The table below lists volume per atom and density for 12 crystals that contain arsenic. These are calculated values, obtained with GFN1-xTB using tblite. Unlike the other columns, the mean atomic mass does not depend on the calculations. It is given by the formula. These calculations do not show which of the crystals can be made in practice, and some are known only on paper.

```
crystal,volume per atom (Å³),mean atomic mass (u),density (g/cm³)
GaB5As6 (Pmm2),14.59,47.78,5.436
Al2GaInAsP3 (Amm2),22.70,50.79,3.716
InB5As6 (Cm),14.90,51.53,5.744
Al5GaAs6 (Pmm2),22.04,54.51,4.106
Al2Ga2SbAsP2 (C2),23.10,56.51,4.061
Al2GaInBAs5 (R3m),21.14,62.39,4.901
Ga8As7P (Cm),23.84,69.58,4.847
AlGa7As8 (Cm),23.78,69.65,4.863
Ga5InAs6 (P31m),24.13,76.08,5.236
In3As2P (C222_1),27.51,87.55,5.284
InAs (Pa-3),24.05,94.87,6.551
In4SbAs3 (I-42m),29.67,100.73,5.638
```

The volume per atom is largest for In4SbAs3, with 29.67 Å³, and smallest for GaB5As6, with 14.59 Å³. The mean atomic mass and the volume per atom broadly move together here. A higher mean atomic mass usually means a larger volume per atom, though not in every case. The trend does not hold everywhere. Al2GaInBAs5 has a higher mean atomic mass than Al2GaInAsP3 (62.39 u vs. 50.79 u), and still its volume per atom (21.14 Å³) is smaller than that of Al2GaInAsP3 (22.70 Å³). Al2GaInAsP3 and InB5As6 have nearly the same mean atomic mass (50.79 u and 51.53 u), but their volumes per atom differ clearly, at 22.70 Å³ and 14.90 Å³.